## Crystals that contain copper compared by volume per atom and bulk modulus

We calculated the volume per atom and bulk modulus of 9 crystals that contain copper with PET-OMAD-S, running the calculations in UPET 0.3.1. The table gathers the results. The mean atomic mass is listed for convenience. It is taken from the formula, not from the calculations.

```
crystal	structure	mean atomic mass (u)	volume per atom (Å³)	bulk modulus (GPa)
Ba2CuIO2	R-3m	83	27.061	40.7
SrMgCuSb2	P3m1	84	26.667	45.3
Cu2HgPbSeS3	Cm	89	22.372	62.7
SrCuAuGe2	I-4m2	99	19.507	75.5
GaCuS2	I-42d	49	18.268	83.2
Zn3CuAg	P3m1	74	15.317	94.8
Al2CuAu	P2/m	79	14.774	120.3
NiCuSn	I4/mmm	80	14.392	129.4
Cu2AgPd	P4/mmm	85	13.480	149.4
```

Here the order by bulk modulus is the exact reverse of the order by volume per atom, for every crystal in the table. For bulk modulus, the table runs from 40.7 GPa for Ba2CuIO2 up to 149.4 GPa for Cu2AgPd.